This table holds the net spin moment per atom and density of states near the Fermi level of 11 crystals of three elements. The numbers come from LDA calculations run in SIESTA.

```
crystal      structure  net moment per atom (μB)  DOS within 0.2 eV of the Fermi level (states/eV per atom)
NbCrTe4           P2/m                     0.365                                                      0.524
MnCoO3             R-3                     0.008                                                      0.626
ReSnSe4           P2/m                     0.000                                                      0.632
TiRuO4            Cmmm                     0.124                                                      0.651
Mn3GaC           Pm-3m                     0.724                                                      0.786
VMn2Si         Heusler                     0.000                                                      0.811
Re2TeSe3          P3m1                     0.000                                                      0.814
Ni2PbO3           Cmmm                     0.000                                                      0.817
Mn2FePt3          Cmmm                     1.491                                                      1.233
CoNi2Pd3          C2/m                     0.699                                                      1.291
PtReSb    half-Heusler                     0.237                                                      1.770
```

In this table, density of states near the Fermi level and net spin moment per atom show no clear relation. The density of states near the Fermi level is highest for PtReSb (1.770 states/eV per atom) and lowest for NbCrTe4 (0.524 states/eV per atom).